This table gives longitudinal speed of sound, Poisson's ratio and density for 9 crystals of space group P3m1 that contain sulfur, all values calculated with Stillinger-Weber in LAMMPS. Whether each of these crystals can be made is not shown by such calculations. Some of them exist only on paper.

| crystal | longitudinal speed of sound (km/s) | Poisson's ratio | density (g/cm³) |
|---|---|---|---|
| Cd3HgSe2S2 | 4.11 | 0.271 | 6.0 |
| Zn2CdTeS2 | 5.21 | 0.301 | 5.0 |
| Hg4TeSeS2 | 3.13 | 0.352 | 8.0 |
| Cd3Hg3SeS5 | 4.01 | 0.292 | 6.4 |
| Zn3HgSe2S2 | 4.46 | 0.321 | 5.7 |
| ZnCdHgS3 | 4.65 | 0.311 | 5.7 |
| Cd2HgTeS2 | 3.76 | 0.289 | 6.2 |
| Zn8Se3S5 | 5.22 | 0.339 | 4.5 |
| CdHgTeS | 3.42 | 0.322 | 6.8 |

The density ranges from 4.5 g/cm³ for Zn8Se3S5 to 8.0 g/cm³ for Hg4TeSeS2. A higher longitudinal speed of sound tends to go with a lower density. The tendency does not hold for Cd3Hg3SeS5 and Cd2HgTeS2: the longitudinal speed of sound of Cd3Hg3SeS5 is higher (4.01 km/s against 3.76 km/s), while its density is higher (6.4 g/cm³ against 6.2 g/cm³). For the 4 crystals that contain zinc, the mean density is 5.2 g/cm³, against 6.7 g/cm³ for the others.